**Table of band gap and electron affinity for films that contain tin**

We calculated the band gap and electron affinity of 11 films that contain tin with r2SCAN. The calculations were run in the unnamed code, and the results are collected in the table below. Before these calculations, the structures had been relaxed with another method, PBE.

```
crystal             crystal structure              film  band gap (eV)  electron affinity (eV)
Si2GeSn(11-20)                   P3m1   6.1 Å, H-capped          2.089                    3.12
ZnSnO3(001)                      C2/m            15.3 Å          2.058                    5.97
GeSn(110)                 zinc blende   8.8 Å, H-capped          0.831                    3.85
SnO2(100)                    P4_2/nmc            10.8 Å          0.758                    6.21
Sn4PbTe4Se(110)                  I4mm             6.4 Å          0.744                    3.47
Cs2SnI6(111)                    Fm-3m            20.9 Å          0.652                    5.33
ZnSnN2(100)                    Pca2_1             5.9 Å          0.605                    4.65
GeSn4C3(11-20)                    R3m             7.5 Å          0.557                    4.17
SiSnC2(11-20)                  P6_3mc             8.4 Å          0.540                    4.30
Ge3Sn(11-20)                      R3m  12.7 Å, H-capped          0.467                    4.05
Si3Ge2Sn2C3(11-20)                R3m             7.3 Å          0.285                    4.34
```

Knowing the electron affinity of a crystal here tells one little about its band gap. Among these crystals the band gap is largest for Si2GeSn(11-20) and smallest for Si3Ge2Sn2C3(11-20), with values of 2.089 eV and 0.285 eV. For the 3 crystals that contain carbon, the mean band gap comes to 0.461 eV. The remaining crystals give a mean of 1.026 eV.